Calculated lattice parameter b, Young's modulus and volume per atom for crystals of space group Immm

Calculated lattice parameter b, Young's modulus and volume per atom for 8 crystals of space group Immm (PBE, SIESTA). Mean atomic mass comes straight from the formula, not from the calculations.

| crystal | b (Å) | mean atomic mass (u) | Young's modulus (GPa) | volume per atom (Å³) |
|---|---|---|---|---|
| K2MgO2 | 5.336 | 26.90 | 40.0 | 18.860 |
| NiIr2Si6 | 5.649 | 67.96 | 125.6 | 14.998 |
| SiSn3O8 | 6.661 | 42.68 | 189.6 | 11.629 |
| YIn2N3 | 4.879 | 60.09 | 218.4 | 13.851 |
| Y2InN3 | 4.894 | 55.78 | 231.1 | 14.367 |
| Sc2BiN3 | 4.836 | 56.82 | 249.3 | 13.547 |
| Sc2InN3 | 4.598 | 41.13 | 289.3 | 12.128 |
| YSc2N3 | 4.681 | 36.81 | 323.4 | 12.668 |

Most crystals with a larger lattice parameter b have a lower Young's modulus, but the trend is not strict. SiSn3O8 goes against this: its lattice parameter b is larger than that of K2MgO2 (6.661 Å against 5.336 Å), yet its Young's modulus of 189.6 GPa is higher than the 40.0 GPa of K2MgO2. Range of Young's modulus: from 40.0 GPa for K2MgO2 up to 323.4 GPa for YSc2N3.

Volumes from PBE tend to be a little too large, which makes the densities a little too low.